**Crystals of two elements compared by elastic constant C11, bulk modulus, longitudinal speed of sound and estimated Vickers hardness**

For 9 crystals of two elements, the table gives the elastic constant C11, bulk modulus, longitudinal speed of sound and estimated Vickers hardness as calculated with PET-OMat-S+D3(BJ) in UPET.

```
crystal    structure  C11 (GPa)  bulk modulus (GPa)  longitudinal speed of sound (km/s)  estimated Vickers hardness (GPa)
InSb     zinc blende         48               38.86                                 3.1                              1.86
AlSb     zinc blende         79               53.76                                 4.6                              4.26
InAs     zinc blende         76               53.97                                 4.0                              3.88
InP      zinc blende         89               63.87                                 4.7                              4.54
GaP             R-3m        143               74.32                                 5.8                              7.27
InN      zinc blende        167              126.23                                 5.4                              8.23
BP       zinc blende        330              160.47                                11.0                             23.47
Ge3N4          I-43d        260              186.58                                 7.4                             14.59
Si3N4          I-43d        399              260.03                                11.7                             24.54
```

If we sort the crystals by estimated Vickers hardness, they stand in exactly the same order as when we sort them by elastic constant C11. We find the highest estimated Vickers hardness for Si3N4, at 24.54 GPa, and the lowest estimated Vickers hardness for InSb, at 1.86 GPa. In the series InN 8.23 GPa, InP 4.54 GPa, InAs 3.88 GPa, InSb 1.86 GPa, one element moves down a group, and the estimated Vickers hardness falls at each step.